### Crystals that contain arsenic: shear modulus and formation energy

Calculations with MACE-MPA-0 in MACE were performed for 14 crystals that contain arsenic, and the resulting shear modulus and formation energy are collected in the table below.

| crystal | structure | shear modulus (GPa) | formation energy (eV/atom) |
|---|---|---|---|
| Al6As2C3 | R-3m | 33.2 | −0.0900 |
| AlGa2SbAs2N2 | P3m1 | 18.8 | −0.1256 |
| WMoSbAsP2 | Pm | 68.6 | −0.1309 |
| B6SbAsP4 | C222 | 71.8 | −0.1363 |
| In6SbAs5 | P31m | 20.5 | −0.2272 |
| In2AsP | Ima2 | 24.3 | −0.2361 |
| Al2GaIn2As5 | Cm | 26.8 | −0.3453 |
| Ni2SiAs | Pmn2_1 | 57.9 | −0.3749 |
| Al4SbAs3 | Amm2 | 30.5 | −0.3820 |
| Al4SbAs3 | Cm | 31.8 | −0.3830 |
| Mn3Co3As2P | P-6 | 64.5 | −0.3915 |
| Mg3AsP | P-3m1 | 14.3 | −0.5963 |
| BaSrCd4As4 | P-3m1 | 25.0 | −0.6390 |
| BiSbAsPO10 | P1 | 32.8 | −1.5154 |

The values of the formation energy and of the shear modulus show no evident relation to each other in this table. B6SbAsP4 is found to have the highest shear modulus in the table (71.8 GPa), while Mg3AsP has the lowest (14.3 GPa).